Listed are 10 crystals that contain magnesium together with their minimum direct gaps. The values were calculated in FLEUR with LDA. The structural parameters on which these values rest were obtained in an earlier relaxation with PBEsol. The mean atomic mass is included for reference. It is derived from the composition, not calculated.

| crystal | structure | minimum direct gap (eV) | mean atomic mass (u) |
|---|---|---|---|
| MgZnTeSe | R3m | 1.40 | 74.1 |
| MgCdSeS | P3m1 | 1.49 | 61.9 |
| MgSe | wurtzite | 2.40 | 51.6 |
| MgTiSb2S6 | R3 | 0.78 | 50.8 |
| MgSnO3 | R3c | 2.50 | 38.2 |
| MgZn3O4 | P3m1 | 1.16 | 35.6 |
| Mg3ZnO4 | C2/m | 3.68 | 25.3 |
| Mg3Al2N4 | C2/c | 2.84 | 20.3 |
| MgO | P4_2/mnm | 3.38 | 20.2 |
| MgH2 | Pnma | 3.16 | 8.8 |

With 3.68 eV, Mg3ZnO4 shows the largest minimum direct gap of the set, while MgTiSb2S6, with 0.78 eV, shows the smallest. A tendency can be seen for the minimum direct gap to be smaller in those crystals whose mean atomic mass is higher. One departure from this pattern concerns MgSe and MgZn3O4. The mean atomic mass of MgSe is higher (51.6 u against 35.6 u), while its minimum direct gap is larger (2.40 eV against 1.16 eV). MgZnTeSe and MgTiSb2S6 likewise depart from the tendency: MgZnTeSe has the higher mean atomic mass (74.1 u against 50.8 u), but its minimum direct gap of 1.40 eV is larger than that of MgTiSb2S6, which is 0.78 eV. MgSe and MgTiSb2S6 have nearly the same mean atomic mass, 51.6 u and 50.8 u, yet differ clearly in minimum direct gap, with 2.40 eV against 0.78 eV.